# Longitudinal speed of sound, Poisson's ratio and bulk modulus of crystals that contain nitrogen

The longitudinal speed of sound, Poisson's ratio and bulk modulus tabulated here were calculated for 16 crystals that contain nitrogen. The calculations used PET-OMat-S and were run in UPET 0.3.1.

```json
[
  {"crystal": "VWN2", "structure": "Imm2", "longitudinal speed of sound (km/s)": 7.50, "Poisson's ratio": 0.258, "bulk modulus (GPa)": 364},
  {"crystal": "Ta2W4CN5", "structure": "Cm", "longitudinal speed of sound (km/s)": 6.27, "Poisson's ratio": 0.278, "bulk modulus (GPa)": 357},
  {"crystal": "Ta2W3CN4", "structure": "P-6m2", "longitudinal speed of sound (km/s)": 5.91, "Poisson's ratio": 0.309, "bulk modulus (GPa)": 335},
  {"crystal": "ZrMo3N4", "structure": "Cmmm", "longitudinal speed of sound (km/s)": 6.67, "Poisson's ratio": 0.391, "bulk modulus (GPa)": 290},
  {"crystal": "ZrHfNbN3", "structure": "I4mm", "longitudinal speed of sound (km/s)": 6.67, "Poisson's ratio": 0.295, "bulk modulus (GPa)": 261},
  {"crystal": "ZrCrCN", "structure": "R3m", "longitudinal speed of sound (km/s)": 7.94, "Poisson's ratio": 0.257, "bulk modulus (GPa)": 232},
  {"crystal": "Sc3Al2N5", "structure": "Immm", "longitudinal speed of sound (km/s)": 9.96, "Poisson's ratio": 0.204, "bulk modulus (GPa)": 210},
  {"crystal": "AlN", "structure": "P6_3/mmc", "longitudinal speed of sound (km/s)": 10.22, "Poisson's ratio": 0.251, "bulk modulus (GPa)": 200},
  {"crystal": "ScAlIn2N4", "structure": "R3m", "longitudinal speed of sound (km/s)": 7.10, "Poisson's ratio": 0.264, "bulk modulus (GPa)": 186},
  {"crystal": "YScN2", "structure": "Cm", "longitudinal speed of sound (km/s)": 8.12, "Poisson's ratio": 0.200, "bulk modulus (GPa)": 169},
  {"crystal": "YAl2InN4", "structure": "Pm", "longitudinal speed of sound (km/s)": 6.80, "Poisson's ratio": 0.298, "bulk modulus (GPa)": 138},
  {"crystal": "ScAlIn2N4", "structure": "Cm", "longitudinal speed of sound (km/s)": 6.46, "Poisson's ratio": 0.307, "bulk modulus (GPa)": 137},
  {"crystal": "In6PN5", "structure": "Cm", "longitudinal speed of sound (km/s)": 5.09, "Poisson's ratio": 0.315, "bulk modulus (GPa)": 103},
  {"crystal": "Ga6As3PN2", "structure": "P1", "longitudinal speed of sound (km/s)": 5.43, "Poisson's ratio": 0.243, "bulk modulus (GPa)": 85},
  {"crystal": "Li12CrMoN8", "structure": "P-4m2", "longitudinal speed of sound (km/s)": 8.05, "Poisson's ratio": 0.175, "bulk modulus (GPa)": 83},
  {"crystal": "KN3", "structure": "R-3m", "longitudinal speed of sound (km/s)": 3.81, "Poisson's ratio": 0.364, "bulk modulus (GPa)": 16}
]
```

- The longitudinal speed of sound ranges from 3.81 km/s for KN3 up to 10.22 km/s for AlN.
- Crystals with a higher longitudinal speed of sound tend, on the whole, to have a lower Poisson's ratio.
- An exception is YAl2InN4 compared with Ga6As3PN2: although the longitudinal speed of sound of YAl2InN4 is higher (6.80 km/s against 5.43 km/s), its Poisson's ratio is higher (0.298 against 0.243).
- A mean longitudinal speed of sound of 8.11 km/s is found for the 5 crystals that contain aluminium, and one of 6.50 km/s for those that do not.